## Minimum direct gaps across crystals that contain iodine

For 8 crystals that contain iodine, we calculated the minimum direct gaps. The calculations used LDA and were carried out in ABINIT. These calculations start from structures relaxed with PBE. Unlike the other columns, the mean atomic mass is not a calculated value. It is read off the formula.

```
crystal  structure  mean atomic mass (u)  minimum direct gap (eV)
Cs2PtI6      Fm-3m                135.81                    0.535
Cs2HfI6      Fm-3m                133.97                    2.107
Cs2TeI6      Fm-3m                128.31                    1.586
CsInI2       P-3m1                125.38                    2.397
CsKI2        P-3m1                106.45                    3.408
CsNaI2       P-3m1                102.42                    3.200
CsLiI2       P-3m1                 98.41                    3.188
KLiHI         P4mm                 43.49                    3.626
```

KLiHI has the largest minimum direct gap in the table. The smallest belongs to Cs2PtI6. The minimum direct gap and the mean atomic mass mostly pull in opposite directions. A larger minimum direct gap usually comes with a lower mean atomic mass.

Compare CsKI2 with CsLiI2. The minimum direct gap is 3.408 eV for CsKI2 and 3.188 eV for CsLiI2. The mean atomic mass is 106.45 u for CsKI2 and 98.41 u for CsLiI2. So CsKI2 has the larger minimum direct gap but the higher mean atomic mass. The series CsLiI2 3.188 eV, CsNaI2 3.200 eV, CsKI2 3.408 eV swaps one element for the next one down its group. Each swap raises the minimum direct gap.